Computed band gap and minimum optical phonon frequency of crystals that contain oxygen

The table lists the band gap and minimum optical phonon frequency of 8 crystals that contain oxygen, which we calculate with PBEsol in Quantum ESPRESSO 7.5.

```json
[
  {"crystal": "KCd2BO3F2", "structure": "R32", "band gap (eV)": 2.18, "min. optical phonon at Γ (cm⁻¹)": -81},
  {"crystal": "Sr2ScVO6", "structure": "I4/m", "band gap (eV)": 1.43, "min. optical phonon at Γ (cm⁻¹)": 31},
  {"crystal": "BaSrHf2O6", "structure": "I-42m", "band gap (eV)": 3.99, "min. optical phonon at Γ (cm⁻¹)": -41},
  {"crystal": "Sr2PbO4", "structure": "Pbam", "band gap (eV)": 1.51, "min. optical phonon at Γ (cm⁻¹)": 68},
  {"crystal": "InAsO4", "structure": "I4_1/a", "band gap (eV)": 1.46, "min. optical phonon at Γ (cm⁻¹)": 121},
  {"crystal": "ScBiO3", "structure": "R3c", "band gap (eV)": 3.05, "min. optical phonon at Γ (cm⁻¹)": 83},
  {"crystal": "GaAgO2", "structure": "P3m1", "band gap (eV)": 0.00, "min. optical phonon at Γ (cm⁻¹)": 20},
  {"crystal": "NaTaO3", "structure": "Pnma", "band gap (eV)": 2.68, "min. optical phonon at Γ (cm⁻¹)": 61}
]
```

The minimum optical phonon frequency does not follow the band gap in any clear way across these crystals.

As a rule, PBEsol gives band gaps below the measured ones. A negative value in the frequency column marks an imaginary mode. Where such a mode appears, the structure does not remain stable in this form.